Calculations with LDA in FLEUR MaX-R8.1 gave the band gaps of 10 crystals of space group P-4m2. These values are collected in the table. Before these calculations, the structures had been relaxed with PBE. The mean atomic mass was worked out from the formula. The calculations did not produce it.

```
crystal  band gap (eV)  mean atomic mass (u)
HfNbO4           0.000                  55.9
In2SbP           0.000                  95.6
GaBP2            0.224                  35.6
In2AsN           0.000                  79.6
VSiC2            0.000                  25.8
Al2AsN           0.000                  35.7
Zn2SeS           1.228                  60.4
Al2SbP           0.528                  51.7
HgPbS2           0.354                 118.0
GaAlP2           1.481                  39.7
```

Here the mean atomic mass does not follow the band gap in any clear pattern.